**Crystals of the WC type: calculated Poisson's ratio, lattice parameter a and bulk modulus**

For each of 12 crystals of the WC type, the workflow calculated the Poisson's ratio, lattice parameter a and bulk modulus with MACE-MPA-0, using MACE. The results are collected in the following table.

| crystal | Poisson's ratio | a (Å) | bulk modulus (GPa) |
|---|---|---|---|
| CoRh | 0.280 | 2.67 | 226.1 |
| CuIr | 0.333 | 2.68 | 244.3 |
| CoAg | 0.343 | 2.72 | 134.5 |
| CoPt | 0.321 | 2.72 | 231.2 |
| FePd | 0.338 | 2.74 | 166.2 |
| AgMo | 0.422 | 2.78 | 152.2 |
| TaC | 0.366 | 3.05 | 301.2 |
| MgAl | 0.333 | 3.06 | 52.5 |
| ZrS | 0.288 | 3.44 | 194.4 |
| TmSc | 0.238 | 3.44 | 44.0 |
| AlP | 0.356 | 3.51 | 99.8 |
| CaEu | 0.236 | 3.91 | 15.2 |

The largest lattice parameter a in this set belongs to CaEu (3.91 Å), and the smallest lattice parameter a belongs to CoRh (2.67 Å). For most pairs of crystals in the table, the one whose lattice parameter a is larger has the lower bulk modulus. A counterexample appears with TaC and CoAg: with 3.05 Å against 2.72 Å, TaC has the larger lattice parameter a, and still its bulk modulus is higher, at 301.2 GPa compared with 134.5 GPa. The 3 crystals that contain cobalt have a mean lattice parameter a of 2.70 Å, while the remaining crystals average 3.18 Å. A similar lattice parameter a, 3.05 Å for TaC and 3.06 Å for MgAl, does not lead to a similar bulk modulus here: the values are 301.2 GPa and 52.5 GPa.